The table below lists the band gaps of 7 crystals that contain silicon, as calculated with PBEsol in VASP. All calculations were performed on structures previously relaxed with PBE. The mean atomic mass in the table is not a result of the calculations but follows from the formula.

| crystal | structure | band gap (eV) | mean atomic mass (u) |
|---|---|---|---|
| Ti5Ta3Si8 | Pmm2 | 0.00 | 62.93 |
| Si4Ge5Sn | I-4m2 | 0.20 | 59.42 |
| Ti12Si4BC | P-62m | 0.00 | 39.42 |
| Si4GeC5 | R3m | 1.63 | 24.50 |
| Ge2SiN4 | Cc | 2.31 | 32.77 |
| Si8GeSn6C | Cm | 0.00 | 63.85 |
| SiGeSn2O8 | C2/m | 1.05 | 38.84 |

Ti12Si4BC and SiGeSn2O8 have nearly the same mean atomic mass (39.42 u and 38.84 u), but clearly different values of the band gap (0.00 eV and 1.05 eV). For most entries, a higher mean atomic mass is accompanied by a smaller band gap. Si4Ge5Sn and Ti12Si4BC run against this tendency. Although Si4Ge5Sn has the higher mean atomic mass (59.42 u, compared with 39.42 u for Ti12Si4BC), its band gap of 0.20 eV is larger than the 0.00 eV of Ti12Si4BC.

Measured band gaps are usually larger than those calculated with PBEsol.